r2SCAN calculations in the unnamed code gave the work function, mean nearest-neighbour distance and surface energy listed here for 14 films with (11-20) faces that contain oxygen.

```
crystal	crystal structure	film	work function (eV)	mean nearest-neighbour distance (Å)	surface energy (J/m²)
SrZrO2(11-20)	R3m	3.6 Å	2.6	2.19	0.5
BaRu2O6(11-20)	P-31m	10.6 Å	5.0	1.95	0.6
InCuO2(11-20)	P3m1	7.0 Å	4.7	1.96	0.7
RuO3(11-20)	P6_322	4.7 Å	6.7	1.75	0.7
TiAlBi2O6(11-20)	R-3	8.3 Å	4.2	1.94	0.8
La2CoCuO6(11-20)	R-3	5.5 Å	5.4	1.94	0.9
CaRu2O6(11-20)	P-31m	7.8 Å	5.1	1.90	0.9
MoGeO2(11-20)	R-3m	5.6 Å	4.3	2.03	0.9
NaMoO2(11-20)	R-3m	7.1 Å	2.4	2.10	1.3
LiOsO3(11-20)	R-3c	7.6 Å	5.2	1.86	1.5
LiTiO2(11-20)	R-3m	5.8 Å	2.7	1.93	1.9
WO3(11-20)	P6/mmm	5.0 Å	5.9	1.81	2.1
Mo2O3(11-20)	R-3c	9.3 Å	4.0	2.01	2.2
Ti6NO2(11-20)	P-31m	5.1 Å	3.4	2.00	2.7
```

In most pairs of crystals, the one with the larger work function had the smaller mean nearest-neighbour distance. The comparison of InCuO2(11-20) with LiTiO2(11-20) ran the other way. With 4.7 eV against 2.7 eV, InCuO2(11-20) had the larger work function, yet its mean nearest-neighbour distance of 1.96 Å was larger than the 1.93 Å of LiTiO2(11-20).